Calculated mean nearest-neighbour distance, minimum optical phonon frequency and maximum zone-centre phonon frequency without LO shift for crystals that contain hafnium

Here are mean nearest-neighbour distance, minimum optical phonon frequency and maximum zone-centre phonon frequency without LO shift for 19 crystals that contain hafnium. Every value was calculated with SevenNet-0+D3(BJ), using SevenNet.

| crystal | structure | mean nearest-neighbour distance (Å) | min. optical phonon at Γ (cm⁻¹) | max. phonon at Γ, no LO shift (cm⁻¹) |
|---|---|---|---|---|
| HfSi5N8 | F-43m | 1.8607 | 180 | 1144 |
| Mg2HfSiO6 | R3 | 1.8866 | 169 | 704 |
| HfGeO4 | Cmmm | 1.9401 | 129 | 785 |
| MgHf2ZnO6 | R3 | 2.0357 | 112 | 647 |
| Hf2SiSnO8 | Cmm2 | 1.9235 | 96 | 813 |
| Ba3HfTi2O9 | Cmm2 | 2.1246 | 86 | 743 |
| Hf5SiN8 | F-43m | 1.9892 | 68 | 826 |
| Hf3Se2S4 | Cm | 2.5566 | 57 | 323 |
| HfSnSe2S2 | P2/m | 2.5921 | 56 | 279 |
| Hf2SnS6 | C2/m | 2.5445 | 51 | 328 |
| ZrHf2SnS8 | I-42m | 2.5156 | 34 | 349 |
| HfTiPb2O6 | Amm2 | 2.0324 | 26 | 706 |
| HfPtSnSe6 | P3m1 | 2.6391 | 14 | 208 |
| BaHf2PbO6 | Imm2 | 2.1764 | −37 | 800 |
| ZrHfTi2S8 | Cmm2 | 2.4066 | −66 | 416 |
| Sr2HfSnO6 | I4/m | 2.1775 | −81 | 770 |
| Hf2SnPbO6 | Amm2 | 2.0849 | −90 | 704 |
| SrMgHfPbO6 | Pmm2 | 2.1101 | −103 | 756 |
| CaHf2PbO6 | P4/mmm | 2.2208 | −195 | 843 |

For HfSi5N8 the mean nearest-neighbour distance is 1.8607 Å, the smallest in the set, whereas HfPtSnSe6 reaches 2.6391 Å, the largest. By and large, the mean nearest-neighbour distance is smaller for crystals whose maximum zone-centre phonon frequency without LO shift is higher. CaHf2PbO6 goes against this: its maximum zone-centre phonon frequency without LO shift is higher than that of Mg2HfSiO6 (843 cm⁻¹ against 704 cm⁻¹), yet its mean nearest-neighbour distance is larger, 2.2208 Å against 1.8866 Å. Another case that goes against the trend is BaHf2PbO6 versus HfTiPb2O6. BaHf2PbO6 has the higher maximum zone-centre phonon frequency without LO shift (800 cm⁻¹ against 706 cm⁻¹), yet its mean nearest-neighbour distance of 2.1764 Å is larger than the 2.0324 Å of HfTiPb2O6.

In the table above, any negative phonon frequency should be read as an imaginary one. That tells you the structure is not stable as it stands.